The table lists the work function and mean nearest-neighbour distance of 16 films that contain zinc, calculated with PBE in Quantum ESPRESSO 7.5.

\begin{tabular}{lrrrr}
\hline
crystal & crystal structure & film & work function (eV) & mean nearest-neighbour distance (Å) \\
\hline
Mg3Zn2O5(100) & C2/m & 8.7 Å & 5.1 & 1.998 \\
Mg2Zn2BrF7(100) & – & 13 Å, Br at the surface & 5.4 & 2.072 \\
ZnO(110) & rock salt & 7.7 Å & 5.0 & 2.084 \\
Zn2AlNi3(101) & P4/mmm & 5.3 Å & 4.3 & 2.414 \\
Zn2NiCu(110) & P4/mmm & 5.8 Å & 4.4 & 2.492 \\
ZnCu(110) & CsCl type & 18.8 Å & 4.6 & 2.555 \\
Ti2ZnPd(110) & P4mm & 4.5 Å & 4.2 & 2.594 \\
SrZnPdSi2(100) & I-4m2 & 8.5 Å & 3.8 & 2.595 \\
Mn3Zn2Al(110) & P4/mmm & 5.8 Å & 4.3 & 2.607 \\
ZnAl2(0001) & – & 7 Å, Al at the surface & 3.7 & 2.633 \\
Zn3Ga2(10-10) & – & 12 Å, Ga at the surface & 3.9 & 2.656 \\
Zn2Al5(001) & C2/m & 8.3 Å & 4.2 & 2.725 \\
ZnCd(11-20) & WC type & 7.3 Å & 4.0 & 2.759 \\
LaZn2InAs(100) & P4/nmm & 7.1 Å & 3.9 & 2.777 \\
MnZnTe2(10-10) & P-3m1 & 14.2 Å & 4.8 & 2.810 \\
SrHfZn2(110) & P4/mmm & 4.9 Å & 3.1 & 2.849 \\
\hline
\end{tabular}

Of all entries, Mg2Zn2BrF7(100) has the largest work function (5.4 eV) and SrHfZn2(110) the smallest (3.1 eV). The work function mostly falls as the mean nearest-neighbour distance rises: a larger mean nearest-neighbour distance tends to mean a smaller work function. Exceptions exist. For MnZnTe2(10-10), the mean nearest-neighbour distance is 2.810 Å and the work function 4.8 eV, for SrZnPdSi2(100) they are 2.595 Å and 3.8 eV, so the mean nearest-neighbour distance of MnZnTe2(10-10) is larger while its work function is larger.